The table below gives the formation energy, mean nearest-neighbour distance and density of 8 crystals that contain titanium, all calculated with PBEsol in VASP 6.6.1.

| crystal | formation energy (eV/atom) | mean nearest-neighbour distance (Å) | density (g/cm³) |
|---|---|---|---|
| Ti2TaNbO8 (C222) | -2.9117 | 1.98 | 5.67 |
| CdTiO3 (cubic perovskite) | -2.1656 | 2.08 | 6.11 |
| Zr2TiMo2N5 (R-3m) | -1.2817 | 2.17 | 7.80 |
| HfTi3Si4 (Pm) | -0.8506 | 2.49 | 5.97 |
| TiTaC (P-3m1) | -0.6115 | 2.15 | 10.10 |
| TiNbGe2 (Cmmm) | -0.4112 | 2.60 | 7.40 |
| TiZn2 (cubic Laves) | -0.2107 | 2.63 | 6.83 |
| Ti3GeSnC3 (P4/mmm) | 0.1185 | 2.25 | 6.16 |

The formation energy is highest for Ti3GeSnC3 (0.1185 eV/atom) and lowest for Ti2TaNbO8 (-2.9117 eV/atom). In most cases, the crystal with the larger mean nearest-neighbour distance also has the higher formation energy. An exception is TiNbGe2: its mean nearest-neighbour distance is larger than that of Ti3GeSnC3 (2.60 Å against 2.25 Å), yet its formation energy is lower (-0.4112 eV/atom against 0.1185 eV/atom).